Change in volume per atom and distance to the site's neighbours of point defects in crystals that contain sulfur

The table lists the change in volume per atom and distance to the site's neighbours of 10 point defects in crystals that contain sulfur. All values were calculated with PBEsol in the unnamed plane-wave code.

```
crystal     crystal structure                                                             defect  change in volume (%)  mean distance to neighbours (Å)
Sc2S3                    Fddd                                         Bi-doped, cell of 40 atoms                 1.447                             2.95
Li3NbS4                 P-43m                                                           4.17% Ga                 1.582                             2.51
InAgS2                   Fdd2  Hg-doped, −1% biaxial strain in the (110) plane, cell of 32 atoms                 1.148                             2.57
In2Cu2SeS3                 C2                                         Zn-doped, cell of 32 atoms                 1.647                             2.37
In2CS                    P3m1                   12.5% Sn, +1% biaxial strain in the (0001) plane                 0.558                             2.16
Cu3AsS4                Pmn2_1                                         Ni-doped, cell of 32 atoms                −0.443                             2.16
Cu2SiS3                    Cc                                         Bi-doped, cell of 36 atoms                 3.499                             2.64
PbS                 rock salt                                                           12.5% Mg                −3.677                             2.77
Mg2InCuS4               I-42m                                         Mn-doped, cell of 32 atoms                 1.393                             2.34
LiScS2                   R-3m                                          P-doped, cell of 52 atoms                 0.066                             2.59
```

Mean distance to the site's neighbours: 2.36 Å for the 4 crystals that contain indium, 2.60 Å for the others. In this table, the distance to the site's neighbours says little about the change in volume per atom.